Table of work function and density of states near the Fermi level for films with (100) faces

The table below lists the work function and density of states near the Fermi level of 8 films with (100) faces, calculated with vdW-DF-C09 in SIESTA 5.4.2. These calculations start from structures relaxed with r2SCAN.

```
crystal        crystal structure   film  work function (eV)  DOS within 0.2 eV of the Fermi level (states/eV per atom)
TiSi(100)                   Pnma  9.7 Å                 2.8                                                      0.558
Ti2Cu(100)                I4/mmm  4.3 Å                 3.2                                                      1.587
LaRhGe3(100)                I4mm  8.8 Å                 4.0                                                      0.489
Al4RuMo(100)                Cmmm  6.8 Å                 4.3                                                      0.780
AlNi(100)                   C2/m  5.3 Å                 4.3                                                      0.705
VWN2(100)                   Imm2  8.4 Å                 4.4                                                      0.427
ZnGaCuIr(100)              I-4m2  7.6 Å                 4.4                                                      0.398
CoNi2Si6(100)               Immm  7.6 Å                 4.9                                                      0.279
```

- Reading down the work function column, the largest value is that of CoNi2Si6(100), 4.9 eV, and the smallest value is that of TiSi(100), 2.8 eV.
- As a rule, though not without exception, a crystal with a higher density of states near the Fermi level has a smaller work function.
- Compare Al4RuMo(100) and TiSi(100): the density of states near the Fermi level is 0.780 states/eV per atom for Al4RuMo(100) and 0.558 states/eV per atom for TiSi(100), so Al4RuMo(100) has the higher density of states near the Fermi level. Its work function, however, is larger: 4.3 eV against 2.8 eV.